This table gathers calculated values of the elastic constant C44, maximum zone-centre phonon frequency without LO shift and lattice parameter a for 9 crystals with the Heusler structure. All of them come from PET-MAD-S 1.6 calculations run in UPET.

```
crystal  C44 (GPa)  max. phonon at Γ, no LO shift (cm⁻¹)  a (Å)
CuHgPt2      50.47                                 154.9  6.321
TiTaCu2      46.65                                 226.3  6.153
CuAuPt2      57.49                                 160.3  6.247
CuPt2Pb       3.76                                 131.4  6.419
GaCuAu2      39.98                                 138.9  6.241
Zr2ZnPd      32.89                                 179.6  6.661
ScAg2Au      65.83                                 192.4  6.610
Hf2ZnPd      34.96                                 157.7  6.578
LiCdAg2      32.84                                 295.2  6.539
```

Looking at the elastic constant C44 column, ScAg2Au stands at the top with 65.83 GPa, whereas CuPt2Pb, at 3.76 GPa, has the lowest elastic constant C44 of the table. In this table, lattice parameter a and elastic constant C44 show no clear relation to each other. If the crystals that contain gold are taken separately, their 3 values of elastic constant C44 average 54.43 GPa, whereas the others average 33.59 GPa.